### Gap between filled and empty levels and maximum atomic spin moment of nitrogen-doped crystals

This table lists the gap between filled and empty levels and maximum atomic spin moment of 13 nitrogen-doped crystals. All values were calculated with PBE in VASP. All crystal structures were first relaxed with PBEsol, and the calculations were then done on those structures.

| crystal | crystal structure | defect | gap between filled and empty levels (eV) | max. spin moment of an atom (μB) |
|---|---|---|---|---|
| SiGeO4 | P2_1 | N-doped, cell of 24 atoms | 1.1 | 0.563 |
| GeO2 | P4_2/mnm | N-doped, −2% biaxial strain in the (001) plane, cell of 24 atoms | 0.7 | 0.560 |
| Zr3GeO8 | Cmmm | N-doped, cell of 24 atoms | 0.8 | 0.538 |
| SnSiO4 | Cmmm | N-doped, cell of 24 atoms | 0.6 | 0.507 |
| Ba3Hf2SnO9 | P-3m1 | N-doped, cell of 30 atoms | 0.0 | 0.499 |
| HfO2 | P4_2/mnm | N-doped, cell of 24 atoms | 0.8 | 0.498 |
| ScTaO4 | I-4m2 | N-doped, cell of 30 atoms | 0.6 | 0.476 |
| WO3 | ReO3 type | N-doped, cell of 32 atoms | 0.0 | 0.434 |
| W3MoO12 | P4 | N-doped, cell of 32 atoms | 0.0 | 0.417 |
| Mg2ZnO3 | P-3m1 | N-doped, +3% biaxial strain in the (0001) plane, cell of 24 atoms | 0.0 | 0.371 |
| PbTiO3 | Pmm2 | N-doped, +0.75% biaxial strain in the (100) plane, cell of 30 atoms | 0.0 | 0.349 |
| MgZnO2 | R-3m | N-doped, cell of 28 atoms | 0.0 | 0.323 |
| TiSiC2 | P3m1 | N-doped, cell of 48 atoms | 0.0 | 0.134 |

- The maximum atomic spin moment ranges from 0.134 μB for N-doped TiSiC2 to 0.563 μB for N-doped SiGeO4.
- As a rule, the maximum atomic spin moment is larger where the gap between filled and empty levels is larger. This is a tendency, not a strict law.
- N-doped HfO2 and N-doped SnSiO4 go against this tendency. N-doped HfO2 has the larger gap between filled and empty levels of the two (0.8 eV against 0.6 eV), yet its maximum atomic spin moment (0.498 μB) is smaller than that of N-doped SnSiO4 (0.507 μB).
- The 3 crystals that contain germanium have a mean maximum atomic spin moment of 0.554 μB. The others have a mean of 0.401 μB.